**Calculated values of shear modulus, elastic constant C44 and elastic constant C13 for crystals of two elements**

All values in the table below are results of calculations with SevenNet-l3i5+D3(BJ) in SevenNet 0.13.0. They give the shear modulus, elastic constant C44 and elastic constant C13 of 11 crystals of two elements.

| crystal | shear modulus (GPa) | C44 (GPa) | C13 (GPa) |
|---|---|---|---|
| RbN3 (P4/mmm) | 6.85 | 3 | 11.7 |
| PCl3 (P6_3) | 2.57 | 3 | 5.0 |
| HgCl (I4/mmm) | 7.49 | 5 | 10.4 |
| HgF (I4/mmm) | 7.24 | 7 | 44.8 |
| HS (P4_12_12) | 7.28 | 8 | 9.7 |
| In2S3 (R-3m) | 17.84 | 10 | 18.0 |
| HO (P4_12_12) | 12.35 | 10 | 9.8 |
| GaAs (wurtzite) | 27.04 | 22 | 37.2 |
| Bi2S3 (R-3m) | 18.95 | 22 | 24.4 |
| Mg3As2 (P-3m1) | 23.71 | 29 | 38.3 |
| Sn3N4 (P6_3/m) | 34.42 | 31 | 67.3 |

With respect to the shear modulus, the extremes are Sn3N4 at 34.42 GPa and PCl3 at 2.57 GPa. The shear modulus and the elastic constant C44 tend to rise together across the table. The tendency does not hold for HgCl and HgF. With a shear modulus of 7.49 GPa, HgCl exceeds HgF (7.24 GPa), but the elastic constant C44 of HgCl, 5 GPa, is lower than that of HgF, 7 GPa.